Crystals that contain silver: densities of states near the Fermi level

This table records the densities of states near the Fermi level calculated for 9 crystals that contain silver. GPAW was used with PW91 throughout. The calculations used structures previously relaxed with LDA. Unlike the other columns, the mean atomic mass followed directly from the chemical formula.

```
crystal     structure  mean atomic mass (u)  DOS within 0.2 eV of the Fermi level (states/eV per atom)
Al4CuAg          I422                 46.56                                                      0.348
Al4Ni2CuAg     P4/mmm                 49.59                                                      0.224
Al4Ni2AgIr     P4/mmm                 65.68                                                      0.422
Al4CoNi2Ag     P4/mmm                 49.01                                                      0.498
Al4Ni2AgRh     P4/mmm                 54.51                                                      0.425
Ag3Au3Sn2        Pmm2                143.99                                                      0.267
Al4Ni2AgRu     P4/mmm                 54.28                                                      0.466
AgAuSeS           R3m                103.97                                                      0.779
Ni3Ag3Sn2        Pmm2                 92.14                                                      0.568
```

- No crystal in the table had a density of states near the Fermi level above that of AgAuSeS, which was 0.779 states/eV per atom, or below that of Al4Ni2CuAg, which was 0.224 states/eV per atom.
- Within this table, no clear connection was found between the mean atomic mass of a crystal and its density of states near the Fermi level.
- A pair with nearly equal mean atomic mass was Al4Ni2CuAg, at 49.59 u, and Al4CoNi2Ag, at 49.01 u. The density of states near the Fermi level was 0.224 states/eV per atom for the first and 0.498 states/eV per atom for the second.